Crystals of space group R-3m: calculated Fermi velocity, degree of spin polarisation near the Fermi level and net spin moment per atom

I ran PBEsol calculations in SIESTA for 17 crystals of space group R-3m, and the table gives the Fermi velocity, degree of spin polarisation near the Fermi level and net spin moment per atom that came out of them. The column for mean atomic mass needs no calculation. It follows from the formula of each crystal.

| crystal | mean Fermi velocity (×10⁵ m/s) | degree of spin polarisation (%) | mean atomic mass (u) | net moment per atom (μB) |
|---|---|---|---|---|
| TiCrN2 | 5.2 | 46.3 | 32.0 | 0.5 |
| Mn2SeS | 4.4 | 21.4 | 55.2 | 2.1 |
| FePt3 | 4.4 | 0.7 | 160.3 | 0.9 |
| CoW | 4.2 | 9.1 | 121.4 | 0.2 |
| AlCoCu2 | 3.6 | 44.8 | 53.3 | 0.4 |
| Cr2SbCl | 3.3 | 85.1 | 65.3 | 2.0 |
| CoAg | 3.2 | 74.6 | 83.4 | 0.9 |
| NiRh | 3.2 | 22.5 | 80.8 | 0.5 |
| FeCoNi2 | 3.1 | 65.1 | 58.0 | 1.4 |
| FeCo3 | 3.0 | 55.9 | 58.2 | 1.8 |
| AlCoNi2 | 3.0 | 45.1 | 50.8 | 0.5 |
| CoNi3 | 2.9 | 73.3 | 58.8 | 0.9 |
| Fe2CoNi | 2.4 | 49.9 | 57.3 | 1.8 |
| Ni3Au | 2.3 | 75.8 | 93.3 | 0.4 |
| Ni | 2.2 | 80.8 | 58.7 | 0.6 |
| CdCoO2 | 1.0 | 98.3 | 50.8 | 0.8 |
| NaVS2 | 0.8 | 99.9 | 34.5 | 0.5 |

The highest Fermi velocity in the table belongs to TiCrN2, at 5.2 ×10⁵ m/s, and the lowest to NaVS2, at 0.8 ×10⁵ m/s. On the whole, the Fermi velocity is lower where the degree of spin polarisation near the Fermi level is higher, though not in every case. Compare Cr2SbCl with Fe2CoNi. Although Cr2SbCl has the higher degree of spin polarisation near the Fermi level, 85.1 % against 49.9 %, its Fermi velocity of 3.3 ×10⁵ m/s is higher than that of Fe2CoNi, 2.4 ×10⁵ m/s.